This table lists 15 crystals that contain bromine. For each one it gives the band gap, effective electron mass and mean nearest-neighbour distance. All values were calculated with r2SCAN in VASP.

| crystal | structure | band gap (eV) | electron mass (mₑ) | mean nearest-neighbour distance (Å) |
|---|---|---|---|---|
| Ca4CBr4 | I4/mmm | 0.50 | 0.22 | 2.80 |
| Cs2BrCl | P4/mmm | 5.35 | 0.34 | 3.65 |
| Cs2Pb2Br5Cl | I4/mmm | 2.07 | 0.23 | 3.16 |
| Cs2Pb2IBr5 | I4/mmm | 1.91 | 0.21 | 3.24 |
| CsBr | CsCl type | 5.17 | 0.32 | 3.75 |
| Na2InH4BrO4 | P4/nmm | 3.93 | 0.43 | 1.42 |
| Ag5Br4F | I4/mmm | 0.61 | 0.25 | 2.59 |
| RbCaBr3 | cubic perovskite | 4.81 | 0.38 | 3.08 |
| CsBaBr3 | Pnma | 5.02 | 0.38 | 3.30 |
| SrCa2AsBr3 | P4/mmm | 1.72 | 0.42 | 3.01 |
| Ca6Bi3Br2Cl | P31m | 1.46 | 0.26 | 2.98 |
| Cs2CdSnBr2Cl4 | I4/mmm | 1.86 | 0.30 | 2.92 |
| Zn6P3I2Br | P31m | 0.92 | 0.24 | 2.39 |
| KLiBr2 | P4/mmm | 4.75 | 0.41 | 3.10 |
| CsRbSiI5Br | Imm2 | 0.57 | 0.33 | 2.92 |

Which crystal has the largest mean nearest-neighbour distance? That's CsBr, at 3.75 Å. The smallest belongs to Na2InH4BrO4, at 1.42 Å. Put the mean nearest-neighbour distance next to the band gap. Mostly, when one goes up, so does the other. The trend isn't perfect. Compare Ca6Bi3Br2Cl with Na2InH4BrO4. Mean nearest-neighbour distance: 2.98 Å and 1.42 Å. Band gap: 1.46 eV and 3.93 eV. So Ca6Bi3Br2Cl has the larger mean nearest-neighbour distance, but its band gap is smaller.